This table reports calculated band gaps for 9 crystals that contain gallium. The calculations were made with HSE06@PBE in GPAW. The structures used here had previously been relaxed with PBE. I obtained the mean atomic mass from the formula, not from the calculations.

```
crystal            mean atomic mass (u)  band gap (eV)
Al3GaB2P6 (Cm)                       30            1.4
Al4GaP5 (I-4)                        33            2.4
Al3Ga2Sb3As2 (Cm)                    74            1.0
Ga3As2P (Imm2)                       65            1.3
AlGa5As6 (C222)                      69            1.0
GaInBN3 (Cm)                         40            2.3
Ba4TaGaO8 (C2/m)                     66            4.9
Al2Ga2Sb3As (C2)                     79            0.9
Al3GaIn2Sb6 (Cm)                     93            0.8
```

Where one crystal has a larger band gap than another, its mean atomic mass is in most cases lower. The tendency does not hold for Ba4TaGaO8 and Al3GaB2P6. The band gap is 4.9 eV for Ba4TaGaO8 and 1.4 eV for Al3GaB2P6, so it is larger for Ba4TaGaO8, whereas the mean atomic mass of Ba4TaGaO8 (66 u) is higher than that of Al3GaB2P6 (30 u). Of the crystals in the table, 6 contain aluminium. Their mean band gap is 1.2 eV, compared with 2.8 eV for the remaining ones. The band gap ranges from 0.8 eV for Al3GaIn2Sb6 to 4.9 eV for Ba4TaGaO8.